Calculations with r2SCAN in VASP gave the volume per atom and band gap of 10 crystals of space group R-3c. The table shows the results. The mean atomic mass is set by the formula of each crystal. The calculations do not affect it.

```
crystal	volume per atom (Å³)	band gap (eV)	mean atomic mass (u)
TeSe3	25.098	0.00	91.13
TaCu5	12.678	0.00	83.11
Cu5W	12.360	0.00	83.60
SrTiO3	11.977	2.33	36.70
ScGaO3	11.689	3.80	32.54
Ti3N2	11.181	0.00	34.32
SrSnO3	13.342	2.52	50.87
Fe2Se3	16.183	0.00	69.72
TeO3	11.482	1.94	43.90
Sc2O3	11.783	4.77	27.58
```

- There is a trend between the volume per atom and the mean atomic mass. Crystals with a larger volume per atom mostly show a higher mean atomic mass.
- SrSnO3 and Cu5W go against this trend. SrSnO3 has the larger volume per atom of the two, 13.342 Å³ against 12.360 Å³. Yet its mean atomic mass is lower: 50.87 u against 83.60 u.
- In this table, the volume per atom of TeSe3 is the largest, at 25.098 Å³. That of Ti3N2 is the smallest, at 11.181 Å³.